Calculated values: effective hole mass, lattice parameter a and effective electron mass of crystals with the wurtzite structure

The table lists the effective hole mass, lattice parameter a and effective electron mass of 9 crystals with the wurtzite structure, calculated with rSCAN in GPAW.

| crystal | hole mass (mₑ) | a (Å) | electron mass (mₑ) |
|---|---|---|---|
| BN | 0.7 | 2.54 | 0.4 |
| BP | 0.3 | 3.19 | 0.3 |
| AlP | 0.5 | 3.86 | 0.3 |
| AlN | 0.7 | 3.11 | 0.3 |
| GaP | 0.3 | 3.86 | 0.2 |
| GaN | 0.4 | 3.21 | 0.2 |
| CdS | 0.4 | 4.15 | 0.2 |
| CdSe | 0.3 | 4.33 | 0.1 |
| InP | 0.2 | 4.16 | 0.1 |

Where the lattice parameter a is larger, the effective electron mass is usually smaller. One departure from the trend concerns AlP and GaN. The lattice parameter a is 3.86 Å for AlP and 3.21 Å for GaN, while the effective electron mass is 0.3 mₑ and 0.2 mₑ respectively, so the effective electron mass of AlP is larger. Of all entries, the largest lattice parameter a belongs to CdSe (4.33 Å) and the smallest lattice parameter a to BN (2.54 Å).